Here we gather the calculated mean nearest-neighbour distance and surface energy of 16 films with (100) faces that contain gallium. Every value was obtained with PET-MAD-S 1.6 using UPET 0.3.1.

```
crystal	crystal structure	film	mean nearest-neighbour distance (Å)	surface energy (J/m²)
AlGa2Sb2As(100)	Imm2	6.4 Å	2.55	0.7
Al2GaSb2As(100)	Imm2	6.4 Å	2.52	0.7
AlGa4N5(100)	I-4	3.5 Å	1.89	3.1
Ta3Ga2(100)	P4/mbm	6.9 Å	2.62	2.9
Zr3Ga2(100)	P4/mbm	14.5 Å	2.72	2.1
GaInO3(100)	C2/m	19.1 Å	1.90	0.6
AlGa4As5(100)	Imm2	8.1 Å	2.43	0.7
AlGaS3(100)	C2/m	15.1 Å	2.30	0.2
KGaF4(100)	I-4m2	14.9 Å	1.93	0.1
GaSb(100)	I-4m2	10.9 Å	2.86	0.4
Al4GaSb5(100)	Imm2	4.4 Å	2.61	0.5
Al3Ga2As2P3(100)	Imm2	4.0 Å	2.32	0.7
Ga3SbAs2(100)	I-4m2	8.2 Å	2.48	0.6
Ga5Sb2As2P(100)	Imm2	4.2 Å	2.42	0.5
GaAu(100)	Pnma	15.5 Å	2.59	0.9
Al2Ga3As5(100)	Imm2	4.1 Å	2.40	0.6
```

No clear trend emerges when the mean nearest-neighbour distance is set against the surface energy for the crystals listed here. GaSb(100) stands out with a mean nearest-neighbour distance of 2.86 Å, the largest in the table, while the mean nearest-neighbour distance of AlGa4N5(100), at 1.89 Å, is the smallest.